**Calculated bulk modulus, longitudinal speed of sound and minimum optical phonon frequency of crystals of four elements**

For 10 crystals of four elements, the table shows the bulk modulus, longitudinal speed of sound and minimum optical phonon frequency. These were obtained from PET-OMat-S calculations in UPET.

\begin{tabular}{lrrrr}
\hline
crystal & structure & bulk modulus (GPa) & longitudinal speed of sound (km/s) & min. optical phonon at Γ (cm⁻¹) \\
\hline
BaLi2SnSe4 & I-42m & 30.1 & 3.4 & 60 \\
Zn2HgSe2S & I-4m2 & 54.0 & 3.8 & 33 \\
GaIn2As2P & Immm & 60.5 & 3.9 & -126 \\
Ca3Ag3AsP2 & P-6 & 63.6 & 4.7 & 67 \\
PtIrWMo & Pmmm & 288.0 & 5.2 & 83 \\
NiPd2RuSi8 & Cm & 136.7 & 5.5 & 59 \\
ZrHfTaN3 & P2\_1/m & 267.1 & 5.9 & 90 \\
CoNi2Si2Ge & Pm & 167.3 & 6.0 & 118 \\
Ba2YNbO6 & Fm-3m & 132.8 & 6.3 & -77 \\
ScAlGa2N4 & Pm & 161.5 & 7.7 & 130 \\
\hline
\end{tabular}

The table shows a link between the two properties. A higher bulk modulus mostly comes with a higher longitudinal speed of sound. The tendency fails for PtIrWMo and Ba2YNbO6. Of the two, PtIrWMo has the higher bulk modulus, with 288.0 GPa against 132.8 GPa. But the longitudinal speed of sound of PtIrWMo is lower: 5.2 km/s against 6.3 km/s. Of all crystals in the table, ScAlGa2N4 has the highest longitudinal speed of sound, at 7.7 km/s. The lowest longitudinal speed of sound belongs to BaLi2SnSe4, at 3.4 km/s. Negative values in the table denote imaginary frequencies. An imaginary frequency means that the structure is not stable in this form.